# Crystals of 5 elements: band gap and effective hole mass

CP2K 2026.2 was used to calculate the band gap and effective hole mass of 14 crystals of 5 elements with PBEsol, and the results were entered in the table. Before these calculations, all structures had been relaxed using PBE. Unlike the other columns, the mean atomic mass was derived from the formula rather than calculated.

```
crystal        structure  band gap (eV)  mean atomic mass (u)  hole mass (mₑ)
ZrHfSn2Pb4O12       Amm2          1.882                    76             0.6
Ba3ZrSnPbO9         Amm2          0.723                    65             1.1
SrCaWMoO8            I-4          3.618                    45             2.4
Y4Sc2AlInN8           Pm          0.542                    44             0.6
ZrHfTiGeO8           I-4          3.166                    43             2.1
YTaNbAlO8             P2          3.394                    43             1.8
K4Na2Al2As3P          Cm          1.029                    43             2.1
KLiTaNbO6             R3          2.565                    42             1.5
ScZrTiTaO8           I-4          2.683                    41             1.7
K2NaAlAsP           Ima2          1.137                    39             2.2
K4Na2Al2AsP3          Cm          1.252                    35             2.1
NaLiNbPS6             R3          0.715                    35             1.3
BaSrLi8B4O12        Cmmm          3.894                    20             2.3
SrLi8MgB4O12        P2/m          4.408                    15             5.4
```

Taken separately, the 3 crystals that contain strontium averaged 3.4 mₑ in effective hole mass, while the others averaged 1.6 mₑ. A larger effective hole mass mostly went together with a larger band gap. Not every crystal followed this tendency. K4Na2Al2As3P, with an effective hole mass of 2.1 mₑ, had a larger effective hole mass than KLiTaNbO6 (1.5 mₑ), yet its band gap of 1.029 eV was smaller than the 2.565 eV of KLiTaNbO6. K2NaAlAsP and YTaNbAlO8 likewise did not follow the tendency: with 2.2 mₑ against 1.8 mₑ, K2NaAlAsP had the larger effective hole mass, while its band gap was smaller, at 1.137 eV against 3.394 eV for YTaNbAlO8.